**Crystals of three elements: density and volume per atom**

The density and volume per atom listed here for 9 crystals of three elements are calculated values (PBEsol, VASP 6.6.1). The mean atomic mass is taken from the formula, not computed.

```
crystal   structure  density (g/cm³)  mean atomic mass (u)  volume per atom (Å³)
Fe4Ni3Pt       C2/m             10.7                  74.3                  11.5
NbW3Si8        Cmmm              8.8                  72.4                  13.6
ZrNiGe         Pnma              8.1                  74.2                  15.2
Be2CoNi     Heusler              6.6                  33.9                   8.5
Ga3As2P      Pmn2_1              5.0                  65.0                  21.8
TiVSi2         Pmm2              4.7                  38.7                  13.7
TiVSi           R3m              4.6                  42.3                  15.2
HfTi3O8          Pm              3.6                  37.5                  17.4
SnSiO4         Pmma              2.6                  35.1                  22.2
```

The largest volume per atom belongs to SnSiO4, at 22.2 Å³, and the smallest volume per atom to Be2CoNi, at 8.5 Å³. On the whole, the volume per atom is smaller for crystals whose density is higher. An exception: NbW3Si8 has a higher density than Be2CoNi (8.8 g/cm³ against 6.6 g/cm³), yet its volume per atom is larger (13.6 Å³ against 8.5 Å³). Mean atomic mass: 72.4 u for NbW3Si8, 33.9 u for Be2CoNi. This difference is why NbW3Si8 is the denser crystal, although its volume per atom is larger.